### Summary: mean nearest-neighbour distance and formation energy of crystals of space group C2

For 9 crystals of space group C2 I computed the mean nearest-neighbour distance and formation energy with SevenNet-0+D3(BJ) in SevenNet. The table gives the results. I list the mean atomic mass for reference. It comes from the formula, not from the calculations.

| crystal | mean nearest-neighbour distance (Å) | mean atomic mass (u) | formation energy (eV/atom) |
|---|---|---|---|
| MgCd5O6 | 2.115 | 57 | -1.31 |
| MgZnCd4O6 | 2.062 | 53 | -1.38 |
| MgZn2Cd3O6 | 2.051 | 49 | -1.45 |
| Rb2GePbO4 | 2.132 | 64 | -1.57 |
| MgZn4CdO6 | 2.004 | 41 | -1.60 |
| Si2GeSnO8 | 1.673 | 31 | -2.19 |
| SiGeO4 | 1.663 | 27 | -2.25 |
| Si3SnO8 | 1.657 | 28 | -2.48 |
| TiSi3O8 | 1.641 | 22 | -2.86 |

Crystals with a larger mean nearest-neighbour distance mostly have a higher mean atomic mass as well. SiGeO4 and Si3SnO8 go against this. SiGeO4 has the larger mean nearest-neighbour distance of the two (1.663 Å against 1.657 Å), but its mean atomic mass of 27 u is lower than the 28 u of Si3SnO8.